Table of effective electron mass and band gap for crystals that contain germanium

This table gathers calculated effective electron mass and band gap for 13 crystals that contain germanium. The calculations were done in VASP 6.6.1 with SCAN. All structures used here had first been relaxed with r2SCAN. The mean atomic mass simply follows from each formula and does not come from the calculations.

| crystal | structure | mean atomic mass (u) | electron mass (mₑ) | band gap (eV) |
|---|---|---|---|---|
| Si2GeO6 | C222 | 25.0 | 0.53 | 5.3 |
| HfGeO4 | R-3m | 52.5 | 0.68 | 5.0 |
| HfSi2GeO8 | P3m1 | 36.3 | 0.67 | 4.7 |
| SiGeO4 | P2_1/c | 27.5 | 0.38 | 3.8 |
| Si2GeSnO8 | Pmmm | 31.3 | 0.31 | 3.1 |
| HfSiGe2O8 | C2/m | 40.0 | 0.36 | 3.0 |
| SiGe5N8 | Pm | 35.9 | 0.29 | 3.0 |
| SiGePbO6 | P2 | 44.9 | 0.66 | 2.0 |
| Ge3Sn9O16 | C222 | 55.1 | 0.49 | 1.7 |
| HfGeO4 | P-4m2 | 52.5 | 0.28 | 1.7 |
| Ge2SnN4 | P2_1/m | 45.7 | 0.20 | 1.5 |
| Ge3PbO8 | C2/m | 46.1 | 0.18 | 0.8 |
| Cd2Ag4GeSnS8 | Pm | 69.0 | 0.14 | 0.8 |

Among the crystals that contain silicon, 7 in all, the mean band gap is 3.6 eV, while the remaining crystals average 1.9 eV. The band gap and the effective electron mass mostly rise together here. Not every pair fits. SiGeO4 has a band gap of 3.8 eV and SiGePbO6 one of 2.0 eV, so the band gap of SiGeO4 is larger, but the effective electron mass of SiGeO4 is smaller: 0.38 mₑ, compared with 0.66 mₑ for SiGePbO6.

A calculation of this type does not establish that a crystal can be made, and some of the crystals considered here exist only on paper.